### Mean nearest-neighbour distance and density of crystals that contain antimony

The table below lists the mean nearest-neighbour distance and density of 7 crystals that contain antimony, calculated with LDA in VASP 6.6.1. I added the mean atomic mass for comparison. It comes from the formula, not from the calculations.

\begin{tabular}{lrrr}
\hline
crystal & mean nearest-neighbour distance (Å) & mean atomic mass (u) & density (g/cm³) \\
\hline
AlInBSb3 (Imm2) & 2.52 & 86.32 & 5.47 \\
In5SbAs2P2 (I-4m2) & 2.59 & 90.77 & 5.47 \\
AgSbSe2 (P3m1) & 2.58 & 96.89 & 5.75 \\
GaSb (R-3m) & 2.53 & 95.74 & 5.67 \\
W3Sb7 (Im-3m) & 2.78 & 140.38 & 10.82 \\
InSb (P4/nmm) & 2.98 & 118.29 & 7.28 \\
Ga4Sb2AsP (Ama2) & 2.42 & 78.54 & 5.41 \\
\hline
\end{tabular}

As a rule, a larger mean nearest-neighbour distance goes with a higher mean atomic mass in this table, with some exceptions. In5SbAs2P2 and AgSbSe2 go against this. The mean nearest-neighbour distance of In5SbAs2P2 is larger (2.59 Å against 2.58 Å), but its mean atomic mass is lower than that of AgSbSe2 (90.77 u against 96.89 u).